The density of states near the Fermi level and work function of films with (10-10) faces

The table below lists the density of states near the Fermi level and work function of 7 films with (10-10) faces, all calculated with WC in GPAW 26.7.0. Before the calculations reported here, each structure was relaxed with PBE.

```
crystal          crystal structure                     film  DOS within 0.2 eV of the Fermi level (states/eV per atom)  work function (eV)
Zr2BC(10-10)                  R-3m                    3.9 Å                                                       0.37                 3.6
ZrTa2C3(10-10)               P-3m1                    5.6 Å                                                       0.55                 4.6
LiAg(10-10)                      –   8 Å, Li at the surface                                                       0.31                 3.4
Li2Ag3Au(10-10)                  –   8 Å, Au at the surface                                                       0.29                 4.6
Mn3Bi2As(10-10)                  –  11 Å, As at the surface                                                       0.48                 4.6
HfSi(10-10)              NiAs type                    6.5 Å                                                       0.32                 4.5
MnBi(10-10)                      –  11 Å, Bi at the surface                                                       0.52                 4.3
```

The density of states near the Fermi level and the work function vary largely independently of each other across the table. At the top end of the density of states near the Fermi level values sits ZrTa2C3(10-10) with 0.55 states/eV per atom. At the bottom end is Li2Ag3Au(10-10) with 0.29 states/eV per atom.